The table below collects the surface energy and work function of 10 films that contain silicon, all of which were calculated with PBE in VASP 6.6.1.

| crystal | crystal structure | film | surface energy (J/m²) | work function (eV) |
|---|---|---|---|---|
| NiPdSi2(100) | Pmn2_1 | 6.8 Å | 1.5 | 4.609 |
| CoSi(001) | P2_13 | 13.3 Å | 1.9 | 4.548 |
| SnSiO4(100) | C2 | 5.0 Å | 1.2 | 7.141 |
| Ru2SiGe(100) | P2_1 | 4.8 Å | 1.7 | 4.534 |
| Si6SnPb(11-20) | R3m | 12.3 Å | 0.8 | 4.772 |
| VCoSi(110) | half-Heusler | 3.8 Å | 2.5 | 4.360 |
| Ti3Pt3SiGe2(100) | I-4m2 | 4.2 Å | 1.6 | 4.415 |
| CoCuSi2(010) | Pmc2_1 | 17.3 Å | 1.6 | 3.981 |
| NiSi2(110) | fluorite | 5.8 Å | 1.3 | 4.967 |
| ZrTiSi2(010) | Pmn2_1 | 13.5 Å | 2.4 | 2.615 |

On the whole, crystals with a higher surface energy tend to have a smaller work function, although the tendency is not without exceptions. An exception can be seen in CoSi(001) compared with CoCuSi2(010), since CoSi(001) has a higher surface energy (1.9 J/m² as opposed to 1.6 J/m²) but a larger work function (4.548 eV as opposed to 3.981 eV). The highest surface energy in the table is found for VCoSi(110), namely 2.5 J/m², and the lowest for Si6SnPb(11-20), namely 0.8 J/m².